**A look at crystals of space group P3m1 that contain silicon through their elastic constant C44, lattice parameter a and transverse speed of sound**

None of the numbers in this table were measured. They are the elastic constant C44, lattice parameter a and transverse speed of sound of 16 crystals of space group P3m1 that contain silicon, computed with PBE in VASP 6.6.1. Only the mean atomic mass does not come from the calculations, since it is determined by the formula.

| crystal | C44 (GPa) | a (Å) | mean atomic mass (u) | transverse speed of sound (km/s) |
|---|---|---|---|---|
| ZnSiN2 | 72.2 | 3.07 | 30.4 | 4.42 |
| MoSi3C4 | 108.4 | 3.11 | 28.5 | 5.76 |
| MgSiN2 | 59.8 | 3.11 | 20.1 | 5.22 |
| Si7GeC8 | 152.7 | 3.11 | 22.8 | 7.14 |
| TaNbSi | 77.6 | 3.36 | 100.6 | 2.02 |
| ZrWSi | 75.8 | 3.37 | 101.0 | 1.98 |
| HgSiPN | 31.4 | 3.64 | 68.4 | 2.58 |
| HgSiAsN | 21.9 | 3.76 | 79.4 | 2.24 |
| Si3Ge | 46.9 | 3.89 | 39.2 | 4.38 |
| Si5Ge | 54.9 | 3.90 | 35.5 | 4.64 |
| HgSiSbN | 13.0 | 3.96 | 91.1 | 1.88 |
| SiGe2 | 48.0 | 3.98 | 57.8 | 3.53 |
| Si5Pb | 36.5 | 4.02 | 57.9 | 3.02 |
| HgSiBiN | 5.7 | 4.03 | 112.9 | 1.37 |
| Si4GeSn | 43.8 | 4.04 | 50.6 | 3.69 |
| SrZnAlSi2 | 26.3 | 4.16 | 47.2 | 2.73 |

The elastic constant C44 ranges from 5.7 GPa for HgSiBiN up to 152.7 GPa for Si7GeC8. On the whole, the lattice parameter a and the elastic constant C44 move in opposite directions: where the lattice parameter a is larger, the elastic constant C44 is usually lower. Compare SiGe2 and HgSiPN: the lattice parameter a is larger for SiGe2 (3.98 Å, against 3.64 Å), while the elastic constant C44 is higher (48.0 GPa, against 31.4 GPa). The 4 crystals that contain mercury have a mean elastic constant C44 of 18.0 GPa, while the rest average 66.9 GPa. In the series HgSiPN 31.4 GPa, HgSiAsN 21.9 GPa, HgSiSbN 13.0 GPa, HgSiBiN 5.7 GPa, only one element changes, moving down a group of the periodic table, and the elastic constant C44 falls at every step. Compare ZnSiN2 and Si7GeC8. Their lattice parameter a hardly differs, at 3.07 Å and 3.11 Å, while their elastic constant C44 is clearly apart, at 72.2 GPa and 152.7 GPa.